# Carbon-doped crystals that contain nitrogen: distance to the site's neighbours, gap between filled and empty levels and change in volume per atom

The following table collects the distance to the site's neighbours, gap between filled and empty levels and change in volume per atom for 10 carbon-doped crystals that contain nitrogen. Every entry comes from a calculation with PBE in VASP 6.6.1.

\begin{tabular}{lrrrrr}
\hline
crystal & crystal structure & defect & mean distance to neighbours (Å) & gap between filled and empty levels (eV) & change in volume (\%) \\
\hline
Sc2InN3 & P-3m1 & C-doped, cell of 24 atoms & 2.2993 & 0.000 & 0.95 \\
AlGa5N6 & P3m1 & C-doped, cell of 36 atoms & 1.9727 & 0.000 & 0.62 \\
Al3P2N & P3m1 & C-doped, cell of 24 atoms & 1.9514 & 0.000 & -0.01 \\
WN2 & Fd-3m & C-doped, cell of 24 atoms & 1.9273 & 0.000 & 0.93 \\
YSc4N5 & R-3m & C-doped, cell of 30 atoms & 2.3064 & 0.000 & 0.77 \\
Ga5InN6 & Cm & C-doped, cell of 36 atoms & 2.0580 & 0.118 & 0.53 \\
Si3Ge3N8 & Pm & C-doped, cell of 28 atoms & 1.8438 & 0.479 & 1.15 \\
Ge2SiN4 & P2\_1/m & C-doped, cell of 28 atoms & 1.8789 & 0.540 & 1.30 \\
Ge3N4 & P6\_3/m & C-doped, cell of 28 atoms & 1.9054 & 0.649 & 1.10 \\
Mg2SiGeN4 & Pc & C-doped, cell of 32 atoms & 2.0194 & 0.808 & 1.18 \\
\hline
\end{tabular}

There is a clear tendency here: where the change in volume per atom is larger, the gap between filled and empty levels is usually larger too. An exception appears with C-doped Sc2InN3 and C-doped Ga5InN6. Although C-doped Sc2InN3 has the larger change in volume per atom (0.95 % against 0.53 %), its gap between filled and empty levels of 0.000 eV is smaller than the 0.118 eV of C-doped Ga5InN6.